The table below lists the shear modulus, phonon-limited resistivity at 300 K and basal-plane Drude plasma energy of 11 crystals that contain carbon. All values were calculated with PBEsol in the unnamed code.

| crystal | shear modulus (GPa) | resistivity from phonons at 300 K (μΩ cm) | basal-plane Drude plasma energy (eV) |
|---|---|---|---|
| ZrTaC2 (P4/mmm) | 209 | 17 | 6.27 |
| TiNb2C3 (P-3m1) | 214 | 18 | 6.11 |
| Hf3C2N (P-3m1) | 201 | 10 | 5.91 |
| HfTaC2 (P-3m1) | 170 | 33 | 5.01 |
| Hf2AlC (R-3m) | 95 | 16 | 4.81 |
| V2GeC (R3m) | 117 | 21 | 4.67 |
| Hf2WCN2 (P3m1) | 183 | 47 | 4.55 |
| HfVMoC2 (R3m) | 141 | 22 | 3.91 |
| Mo2SiC (P-6m2) | 161 | 21 | 3.62 |
| Mo2GeC (P-6m2) | 152 | 21 | 3.61 |
| NbAlC2 (P3m1) | 71 | 62 | 2.60 |

Among the crystals in the table, TiNb2C3 has the highest shear modulus (214 GPa) and NbAlC2 has the lowest shear modulus (71 GPa). Looking down the table, one sees that the basal-plane Drude plasma energy mostly follows the shear modulus: crystals with a higher shear modulus usually have a higher basal-plane Drude plasma energy. Mo2SiC is an exception to this trend: its shear modulus is higher than that of Hf2AlC (161 GPa against 95 GPa), yet its basal-plane Drude plasma energy is lower (3.62 eV against 4.81 eV).